We calculate the density, minimum optical phonon frequency and mean nearest-neighbour distance of 12 crystals of four elements with PET-MAD-S 1.6, running UPET 0.3.1, and collect the results in this table. The calculations do not produce the mean atomic mass. We compute it from the formula.

```
crystal                mean atomic mass (u)  density (g/cm³)  min. optical phonon at Γ (cm⁻¹)  mean nearest-neighbour distance (Å)
AlIn2Sb2P (C2/m)                         89            5.672                             -203                                2.632
AlIn2SbAs2 (Imm2)                        88            5.107                               48                                2.602
Ba2ZnWS6 (Fm-3m)                         72            5.247                              -64                                2.595
ZnCdAsI (R3m)                            95            5.102                               44                                2.529
HfVMoSi6 (P2)                            55            6.585                              135                                2.514
GaCuTeSe (I2_12_12_1)                    85            5.742                               57                                2.474
CaAl4PbS8 (P422)                         44            3.202                               37                                2.375
Ga3InSb2N2 (R3m)                         74            6.036                               32                                2.251
ZrNbCN (P4/mmm)                          53            7.380                              171                                2.248
Ti3V2CN4 (R3m)                           31            5.619                              130                                2.080
YGa2InN4 (P3m1)                          50            5.885                               52                                2.032
AlGa3As4N8 (P-4)                         40            5.422                             -241                                1.903
```

The mean nearest-neighbour distance and the mean atomic mass tend to rise together: a larger mean nearest-neighbour distance usually comes with a higher mean atomic mass. AlIn2SbAs2 breaks the pattern relative to ZnCdAsI. Its mean nearest-neighbour distance is larger (2.602 Å against 2.529 Å), while its mean atomic mass is lower (88 u against 95 u). The mean nearest-neighbour distance of Ba2ZnWS6 (2.595 Å) is larger than that of GaCuTeSe (2.474 Å), and still the mean atomic mass of Ba2ZnWS6, 72 u, is lower than the 85 u of GaCuTeSe. This pair also runs against the tendency. AlIn2Sb2P has the largest mean nearest-neighbour distance in the table, at 2.632 Å, and AlGa3As4N8 has the smallest, at 1.903 Å. ZnCdAsI and HfVMoSi6 have nearly the same mean nearest-neighbour distance (2.529 Å and 2.514 Å) but clearly different mean atomic masses (95 u and 55 u).

In the table of phonon frequencies, the minus sign denotes an imaginary frequency. A structure with an imaginary frequency is not stable as it stands.